We calculate the density, shear modulus and Debye temperature of 11 crystals of space group C2/m. We use MEAM and run the calculations in LAMMPS. The table below shows the results.

| crystal | density (g/cm³) | shear modulus (GPa) | elastic Debye temperature (K) |
|---|---|---|---|
| Cu2Pd5 | 11.45 | 44 | 275.77 |
| CoPt | 15.63 | 70 | 298.36 |
| NiPd | 10.48 | 62 | 344.67 |
| Ni5Pd2 | 9.82 | 71 | 388.80 |
| Ni3Pd | 9.73 | 74 | 402.02 |
| Ni2Cu3 | 8.94 | 67 | 403.58 |
| Co2Cu | 8.75 | 70 | 416.92 |
| MnCo3 | 8.58 | 72 | 432.61 |
| Co7Cu | 8.80 | 80 | 449.66 |
| FeNi4 | 8.63 | 80 | 453.31 |
| Fe5Co2 | 8.16 | 82 | 466.19 |

The table shows a trend. The Debye temperature is usually higher in crystals whose shear modulus is higher. An exception is Ni5Pd2 against Ni2Cu3: Ni5Pd2 has the higher shear modulus of the two (71 GPa against 67 GPa), yet its Debye temperature of 388.80 K is lower than that of Ni2Cu3 (403.58 K). Cu2Pd5 shows the lowest shear modulus, 44 GPa. Fe5Co2 shows the highest, 82 GPa. CoPt and Ni5Pd2 have nearly the same shear modulus, 70 GPa and 71 GPa. Their Debye temperature differs clearly: 298.36 K against 388.80 K.